The values of volume per atom, maximum zone-centre phonon frequency without LO shift and entropy at 298 K in the table come from PET-OMAD-S calculations in UPET on 14 crystals of two elements.

| crystal | volume per atom (Å³) | max. phonon at Γ, no LO shift (cm⁻¹) | entropy at 298 K (J/(K·mol of atoms)) |
|---|---|---|---|
| CaTe (rock salt) | 31.1 | 161 | 40 |
| MgS (wurtzite) | 22.5 | 335 | 27 |
| SiGe (P-6m2) | 21.2 | 447 | 27 |
| AlCl3 (R-3c) | 20.0 | 365 | 28 |
| ScAg (CsCl type) | 19.3 | 171 | 40 |
| Li3Bi (Fm-3m) | 18.4 | 321 | 31 |
| ScAu2 (I4/mmm) | 17.8 | 222 | 41 |
| Si7C (Amm2) | 17.2 | 635 | 18 |
| LiGa3 (Cu3Au type) | 15.9 | 329 | 38 |
| Al2Cu (antifluorite) | 15.7 | 283 | 26 |
| V2In (I4/mmm) | 15.6 | 277 | 30 |
| OsSi (CsCl type) | 12.6 | 257 | 27 |
| InN (rock salt) | 12.6 | 296 | 24 |
| SnO2 (rutile) | 12.2 | 724 | 19 |

- The table places ScAu2 at the top in entropy at 298 K, with 41 J/(K·mol of atoms), and Si7C at the bottom, with 18 J/(K·mol of atoms).
- Where the entropy at 298 K is higher, the maximum zone-centre phonon frequency without LO shift is usually lower.
- An exception is LiGa3, whose entropy at 298 K of 38 J/(K·mol of atoms) is higher than that of OsSi (27 J/(K·mol of atoms)), while its maximum zone-centre phonon frequency without LO shift, 329 cm⁻¹, is higher than that of OsSi, 257 cm⁻¹.